Crystals that contain potassium: elastic constant C11, mean nearest-neighbour distance and bulk modulus

Calculated elastic constant C11, mean nearest-neighbour distance and bulk modulus are tabulated for 8 crystals that contain potassium. Calculations were done with PET-OMat-S in UPET 0.3.1.

| crystal | structure | C11 (GPa) | mean nearest-neighbour distance (Å) | bulk modulus (GPa) |
|---|---|---|---|---|
| KCaF3 | cubic perovskite | 105.42 | 2.43 | 48.2 |
| KSnAsCl2 | P-6m2 | 23.72 | 2.80 | 17.4 |
| KBiO3 | cubic perovskite | 226.31 | 2.32 | 84.0 |
| KAsS2 | R-3m | 91.67 | 2.77 | 46.0 |
| K2WO4 | spinel | 68.94 | 2.09 | 36.9 |
| KNdMgHg | F-43m | 33.12 | 3.43 | 25.7 |
| KEuPt2As2 | P-3m1 | 111.01 | 2.77 | 50.5 |
| K2CdCl4 | I4/mmm | 37.11 | 2.75 | 20.1 |

Of all entries, KBiO3 has the highest bulk modulus (84.0 GPa) and KSnAsCl2 the lowest (17.4 GPa). A tendency is seen: as the elastic constant C11 rises, the bulk modulus mostly rises with it. Compare K2CdCl4 (elastic constant C11 37.11 GPa, bulk modulus 20.1 GPa) with KNdMgHg (elastic constant C11 33.12 GPa, bulk modulus 25.7 GPa). K2CdCl4 has the higher elastic constant C11, yet the lower bulk modulus.

It is not shown by calculations of this kind that all these crystals can be made. Some have only been described on paper.